Below are the mean nearest-neighbour distance, minimum direct gap and ionisation energy of 17 films with (11-20) faces that contain tellurium, all computed with PBE using VASP.

```
crystal,crystal structure,film,mean nearest-neighbour distance (Å),minimum direct gap (eV),ionisation energy (eV)
SnPbTeS(11-20),R3m,4.4 Å,2.760,1.4,4.71
BeTe(11-20),wurtzite,14.0 Å,2.416,2.3,5.27
Zn3Cd2TeS4(11-20),R3m,8.1 Å,2.393,1.5,5.42
GeSn2Te2Se(11-20),P3m1,8.7 Å,2.805,0.8,4.71
Zn2TeSe(11-20),P3m1,4.2 Å,2.453,2.6,5.79
Hg2TeSe(11-20),R3m,6.9 Å,2.708,0.7,5.15
Bi4Te3(11-20),R-3m,8.9 Å,2.990,0.3,4.16
MgCd3Te2Se2(11-20),P3m1,9.0 Å,2.672,1.6,5.57
AgSbTeSe(11-20),P3m1,4.2 Å,2.642,1.7,5.08
Ge2SnTe3(11-20),–,"13 Å, Sn at the surface",2.880,0.3,4.10
MgSnTeC(11-20),R3m,7.8 Å,2.294,0.4,4.54
SrPbTe2(11-20),R-3m,9.4 Å,3.123,1.8,4.65
TlSbTe2(11-20),R-3m,9.0 Å,2.981,1.0,4.60
Mg2ZnHgTe4(11-20),R3m,9.1 Å,2.730,1.6,5.43
GaAuTe2(11-20),R3m,4.5 Å,2.624,1.5,5.38
Cd3Te2Se(11-20),P3m1,9.2 Å,2.730,1.3,5.44
Pb2TeS(11-20),R-3m,8.9 Å,2.842,1.3,4.76
```

The highest ionisation energy belongs to Zn2TeSe(11-20) at 5.79 eV, the lowest ionisation energy to Ge2SnTe3(11-20) at 4.10 eV. Minimum direct gap and ionisation energy mostly rise together: a larger minimum direct gap usually means a higher ionisation energy. One exception is SrPbTe2(11-20) compared with Cd3Te2Se(11-20): a larger minimum direct gap (1.8 eV against 1.3 eV), but a lower ionisation energy (4.65 eV against 5.44 eV). The 3 crystals that contain zinc have a mean ionisation energy of 5.55 eV, the others one of 4.87 eV.